### Computed band gaps across a set of crystals that contain boron

Using SIESTA, the band gaps of the 14 crystals that contain boron collected in this table were computed with vdW-DF-C09. Structural relaxation had been carried out separately with PBE, prior to the calculations reported here. Mean atomic masses were obtained from the formulas and are not outputs of the calculations.

| crystal | structure | mean atomic mass (u) | band gap (eV) |
|---|---|---|---|
| AlInBN3 | P3m1 | 32.4 | 0.935 |
| FeNiB2 | I-4m2 | 34.0 | 0.000 |
| Y2Al5BN8 | P3m1 | 27.2 | 1.565 |
| BP | zinc blende | 20.9 | 1.239 |
| ScAlBN3 | P3m1 | 20.8 | 2.131 |
| Y3Al2BN6 | P3m1 | 34.6 | 1.658 |
| ZrWB4 | P-6m2 | 53.1 | 0.000 |
| YNi2B2C | I4/mmm | 40.0 | 0.000 |
| YAlBN3 | P3m1 | 28.1 | 1.483 |
| Al2Ga3BN6 | P3m1 | 29.8 | 2.697 |
| VWB4 | P-6m2 | 46.3 | 0.000 |
| LaAl2BO6 | R32 | 30.0 | 2.764 |
| TaWB4 | P-6m2 | 68.0 | 0.000 |
| AlGaBN3 | P3m1 | 24.9 | 3.278 |

For FeNiB2 and Y3Al2BN6, the mean atomic mass is nearly identical (34.0 u and 34.6 u), whereas the band gap differs markedly (0.000 eV and 1.658 eV). There is a general tendency for the band gap to be smaller where the mean atomic mass is higher. One deviation concerns LaAl2BO6 and BP, where the mean atomic mass is higher for LaAl2BO6 (30.0 u, compared with 20.9 u for BP) but the band gap of LaAl2BO6 (2.764 eV) is larger than that of BP (1.239 eV). A mean band gap of 2.064 eV is found for the 8 entries that contain aluminium, while the remaining entries give 0.207 eV.